Each row below is one of 8 crystals that contain lead, with its band gap and volume per atom as calculated by VASP using PBE.

| crystal | structure | band gap (eV) | volume per atom (Å³) |
|---|---|---|---|
| Li3PbC2 | Imm2 | 0.00 | 17.3 |
| YPb3 | Cu3Au type | 0.00 | 29.4 |
| Pb2SbI | P4/mmm | 0.00 | 36.3 |
| SnPb3O | Pm-3m | 0.00 | 26.4 |
| HfTiPb2S6 | Pmm2 | 0.59 | 25.9 |
| Zr2TiPb3O9 | P3m1 | 2.85 | 14.3 |
| Ba4Hf5PbO15 | P4/mmm | 3.35 | 14.7 |
| Pb2SeS | P2_1/m | 0.46 | 28.5 |

The mean band gap is 2.07 eV for the 3 crystals that contain oxygen and 0.21 eV for all the others. On the whole, band gap and volume per atom move in opposite directions here: a larger band gap usually comes with a smaller volume per atom. The trend does not hold for Pb2SeS and Li3PbC2. Pb2SeS has a larger band gap than Li3PbC2 (0.46 eV and 0.00 eV). Its volume per atom of 28.5 Å³ is still larger than the 17.3 Å³ of Li3PbC2.